### Crystals of four elements and their calculated formation energy and maximum atomic spin moment

Calculations with PBE, carried out in Quantum ESPRESSO, provide the formation energy and maximum atomic spin moment of the 7 crystals of four elements listed in the table below.

| crystal | structure | formation energy (eV/atom) | max. spin moment of an atom (μB) |
|---|---|---|---|
| FeCo2MoP2 | P-62m | -0.555 | 1.9 |
| Ba2MnCoO6 | P4/mmm | -1.874 | 2.3 |
| BaCu2B2O6 | I4/mcm | -1.890 | 0.6 |
| Li2MnCr3O8 | P6_3mc | -1.969 | 2.9 |
| Li2V3MnO8 | P6_3mc | -2.217 | 3.6 |
| Ba2ZrRuO6 | Fm-3m | -2.541 | 1.1 |
| Sr2NbVO6 | P4/mmm | -2.808 | 1.3 |

Within this table, the formation energy and the maximum atomic spin moment show no clear relation to each other.